## A table of formation energy, volume per atom and net spin moment per atom for crystals that contain manganese

I calculated the formation energy, volume per atom and net spin moment per atom of 10 crystals that contain manganese with PBE+U, using VASP, and the values are collected below. Unlike the other columns, the mean atomic mass follows directly from the formula.

```
crystal	structure	formation energy (eV/atom)	volume per atom (Å³)	mean atomic mass (u)	net moment per atom (μB)
Li6Mn5O12	C2	-2.11	9.2	22	0.7
MnNi7O8	Fm-3m	-1.32	9.6	37	0.2
Ca2MnSn2O7	P-42_1m	-2.33	17.5	40	0.0
Na6Mn7O14	R-3	-1.99	11.5	28	1.0
SrMnOF4	Fdd2	-3.00	13.7	34	0.4
Ba4MnFeO6	Cc	-2.54	18.2	63	0.1
TiMnTlF7	Cmcm	-3.18	14.7	44	0.5
Mg2Mn3O8	Pmn2_1	-2.26	10.6	26	0.7
Mn2Tl2O7	Fd-3m	-1.49	11.6	57	0.5
Li2Mn3SeO8	R-3m	-1.84	11.2	28	0.9
```

Of all entries, Na6Mn7O14 shows the largest net spin moment per atom, at 1.0 μB, while the smallest net spin moment per atom belongs to Ca2MnSn2O7, at 0.0 μB. Most crystals with a larger net spin moment per atom have a lower mean atomic mass. One exception is Na6Mn7O14: its net spin moment per atom is larger than that of Li6Mn5O12 (1.0 μB against 0.7 μB), yet its mean atomic mass is higher (28 u against 22 u). I find a further exception in MnNi7O8 and Mn2Tl2O7. For MnNi7O8 I get a net spin moment per atom of 0.2 μB and a mean atomic mass of 37 u, whereas Mn2Tl2O7, with the larger net spin moment per atom of 0.5 μB, has a mean atomic mass of 57 u, which is higher.